This table collects maximum atomic spin moment and volume per atom for 9 crystals that contain tellurium, all obtained from PBEsol calculations in the unnamed code.

```
crystal,max. spin moment of an atom (μB),volume per atom (Å³)
Cr3Te4 (C2/m),3.1,23.045
CuPb2TeO6 (I4/m),0.6,12.884
TiFeTe4 (P2/m),1.1,23.840
MnCd3Te4 (P-43m),4.3,32.982
Mn2Cd3Te5 (R-3m),4.1,25.241
Mn2CrTe3 (C2/m),3.7,20.988
FeIrTeC (Pmn2_1),1.3,14.733
MnPb3Te2Se2 (Pm),4.1,30.063
Mn2GaAgTe4 (I-42m),4.3,29.820
```

Crystals with a larger maximum atomic spin moment mostly have a larger volume per atom as well. The tendency does not hold for Mn2CrTe3 and TiFeTe4. Although Mn2CrTe3 has the larger maximum atomic spin moment, 3.7 μB against 1.1 μB, its volume per atom of 20.988 Å³ is smaller than the 23.840 Å³ of TiFeTe4. For the 5 crystals that contain manganese, the mean volume per atom is 27.819 Å³, compared with 18.626 Å³ for the others. MnCd3Te4 has the largest volume per atom in the table, 32.982 Å³, and CuPb2TeO6 the smallest, 12.884 Å³.